Results for crystals that contain oxygen: mean nearest-neighbour distance and density

Calculations with SevenNet-l3i5+D3(BJ) in SevenNet gave the mean nearest-neighbour distance and density listed here for 6 crystals that contain oxygen. The mean atomic mass came from the formula, not from the calculations.

| crystal | mean nearest-neighbour distance (Å) | mean atomic mass (u) | density (g/cm³) |
|---|---|---|---|
| Al2O3 (Pbcn) | 1.8661 | 20.4 | 4.031 |
| TiO2 (Pbca) | 1.8775 | 26.6 | 4.083 |
| NaVO2 (R-3m) | 2.1401 | 26.5 | 4.124 |
| MgCd3O4 (P-43m) | 2.0762 | 53.2 | 5.722 |
| TaNbO5 (Pmm2) | 1.9387 | 50.6 | 6.613 |
| BiBrO (P4/nmm) | 2.6180 | 101.6 | 8.171 |

At the top of the range in mean nearest-neighbour distance stood BiBrO with 2.6180 Å, and at the bottom Al2O3 with 1.8661 Å. Where the mean nearest-neighbour distance was larger, the density was usually higher too. A counterexample was NaVO2 compared with TaNbO5. Its mean nearest-neighbour distance of 2.1401 Å exceeded the 1.9387 Å of TaNbO5, but its density of 4.124 g/cm³ was lower than the 6.613 g/cm³ of TaNbO5.